A table of point defects in crystals that contain arsenic with their maximum gap near the Fermi level, distance to the site's neighbours and change in volume per atom

The table below lists the maximum gap near the Fermi level, distance to the site's neighbours and change in volume per atom of 9 point defects in crystals that contain arsenic, as calculated with r2SCAN in the unnamed plane-wave code.

```
crystal	crystal structure	defect	max. gap near the Fermi level (eV)	mean distance to neighbours (Å)	change in volume (%)
AlAs	zinc blende	Bi-doped, cell of 54 atoms	1.65	2.640	1.3
AlGa3As2P2	Cm	Zn-doped, cell of 32 atoms	1.63	2.384	-0.3
GaAlAs2	Pmn2_1	Si-doped, cell of 32 atoms	1.58	2.414	0.1
Al2CuAsSe2	I-4m2	Br-doped, cell of 30 atoms	1.12	2.735	1.2
Al4SbAs2P	P-42m	Ge-doped, cell of 32 atoms	0.82	2.472	0.9
Al2GaInSbAs3	P1	16.7% Ge	0.70	2.471	-0.9
Al2GaAsP2	I-4m2	25% Pb	0.60	2.720	6.9
Y4As3F3	P2/m	8.33% O	0.40	1.988	-0.4
Ga2SbAs	P-4m2	Zn-doped, cell of 32 atoms	0.25	2.530	-0.4
```

On the whole, crystals with a larger distance to the site's neighbours also have a larger change in volume per atom. One exception is Zn-doped Ga2SbAs. Its distance to the site's neighbours of 2.530 Å exceeds the 2.414 Å of Si-doped GaAlAs2, while its change in volume per atom, at -0.4 %, is smaller than that of Si-doped GaAlAs2, at 0.1 %. Al2GaInSbAs3 with 16.7% Ge and Zn-doped AlGa3As2P2 provide another counterexample. With 2.471 Å against 2.384 Å, Al2GaInSbAs3 with 16.7% Ge has the larger distance to the site's neighbours of the two, but its change in volume per atom, -0.9 %, is smaller than the value of -0.3 % for Zn-doped AlGa3As2P2. Among these crystals, Al2GaAsP2 with 25% Pb has the largest change in volume per atom and Al2GaInSbAs3 with 16.7% Ge the smallest. Averaged over the 3 crystals that contain phosphorus, the change in volume per atom is 2.5 %. For the remaining crystals the mean is 0.1 %. The crystals Br-doped Al2CuAsSe2 and Al2GaAsP2 with 25% Pb have nearly the same distance to the site's neighbours (2.735 Å and 2.720 Å) but clearly different changes in volume per atom (1.2 % and 6.9 %).